# Table of crystals of three elements with elastic constant C11, minimum optical phonon frequency and density of states near the Fermi level

We calculate elastic constant C11, minimum optical phonon frequency and density of states near the Fermi level for 12 crystals of three elements with PBEsol, running VASP, and list the results below. The column of mean atomic mass comes from the chemical formula alone.

| crystal | structure | C11 (GPa) | min. optical phonon at Γ (cm⁻¹) | DOS within 0.2 eV of the Fermi level (states/eV per atom) | mean atomic mass (u) |
|---|---|---|---|---|---|
| YAuPb | half-Heusler | 125.58 | 115.3 | 0.08 | 164 |
| TiTa2Si2 | P4/mbm | 381.12 | 99.2 | 0.29 | 93 |
| AlCuTe2 | R-3m | 64.77 | 54.2 | 0.46 | 86 |
| La2MnGa6 | Fm-3m | 176.38 | 88.4 | 0.34 | 83 |
| NbCo2Rh | P4/mmm | 416.34 | 158.8 | 0.86 | 78 |
| ZrHfN2 | R-3m | 489.67 | 144.9 | 0.31 | 74 |
| Ga2SbP | P3m1 | 113.76 | 47.8 | 0.06 | 73 |
| Sc3BBi | Pm-3m | 195.13 | 112.4 | 0.53 | 71 |
| NiIr2Si6 | I4/mmm | 238.19 | 93.5 | 0.27 | 68 |
| WSiC2 | R3m | 428.78 | 132.7 | 0.39 | 59 |
| FeCoO2 | P4/mmm | 222.88 | -145.8 | 0.91 | 37 |
| Ti4CN3 | Pm-3m | 642.36 | 278.3 | 0.36 | 31 |

We see a general tendency for a higher elastic constant C11 to go with a higher minimum optical phonon frequency. Not every pair follows the pattern. For NiIr2Si6 and YAuPb, the elastic constants C11 are 238.19 GPa and 125.58 GPa, so NiIr2Si6 has the higher elastic constant C11, yet the minimum optical phonon frequencies are 93.5 cm⁻¹ and 115.3 cm⁻¹, and the minimum optical phonon frequency of NiIr2Si6 is the lower one. Likewise, the comparison of FeCoO2 with AlCuTe2 runs against the tendency. FeCoO2 has the higher elastic constant C11, 222.88 GPa compared with 64.77 GPa, but its minimum optical phonon frequency of -145.8 cm⁻¹ is lower than the 54.2 cm⁻¹ we compute for AlCuTe2. Among these crystals, Ti4CN3 shows the highest minimum optical phonon frequency (278.3 cm⁻¹), while FeCoO2 shows the lowest (-145.8 cm⁻¹).

The table lists imaginary frequencies as negative numbers. Where one appears, the structure is not stable in this form.